The formation energy and band gap of 13 crystals of space group Pmm2 that contain oxygen are given in the table. All of them were obtained from calculations with PBEsol in GPAW.

| crystal | formation energy (eV/atom) | band gap (eV) |
|---|---|---|
| CdCuSnO3 | -0.836 | 0.00 |
| VPb2SbO6 | -1.537 | 0.00 |
| Sr2SnPbO6 | -1.978 | 0.00 |
| HfSi2GeO8 | -2.541 | 2.78 |
| Ta2NbVO10 | -2.581 | 0.87 |
| ZrNb3O8 | -2.686 | 0.00 |
| Hf2TaGeO8 | -2.750 | 0.00 |
| Ca2HfSnO6 | -2.752 | 3.24 |
| SrTi2PbO6 | -2.796 | 2.03 |
| Sr2ZrSnO6 | -2.826 | 2.66 |
| SrZr2PbO6 | -2.947 | 3.36 |
| SrHf2PbO6 | -2.963 | 3.38 |
| Sr4ZrHfTi2O12 | -3.281 | 2.81 |

The formation energy ranges from -3.281 eV/atom for Sr4ZrHfTi2O12 up to -0.836 eV/atom for CdCuSnO3. On the whole, the band gap goes down as the formation energy goes up: where the formation energy is higher, the band gap is mostly smaller.

Compare HfSi2GeO8 with Hf2TaGeO8: the formation energy is -2.541 eV/atom for HfSi2GeO8 and -2.750 eV/atom for Hf2TaGeO8, so HfSi2GeO8 has the higher formation energy. Even so, its band gap of 2.78 eV is larger than the 0.00 eV of Hf2TaGeO8. The 4 crystals that contain zirconium have a mean formation energy of -2.935 eV/atom, the others one of -2.304 eV/atom. Look at SrTi2PbO6 -2.796 eV/atom, SrZr2PbO6 -2.947 eV/atom, SrHf2PbO6 -2.963 eV/atom, where just one element goes down the periodic table within its group. The formation energy decreases throughout. The formation energy is almost identical for Hf2TaGeO8 and Ca2HfSnO6, at -2.750 eV/atom and -2.752 eV/atom. Their band gap is not: 0.00 eV for Hf2TaGeO8 and 3.24 eV for Ca2HfSnO6. Calculations of this sort don't establish that each crystal can be made, and some of them exist only on paper.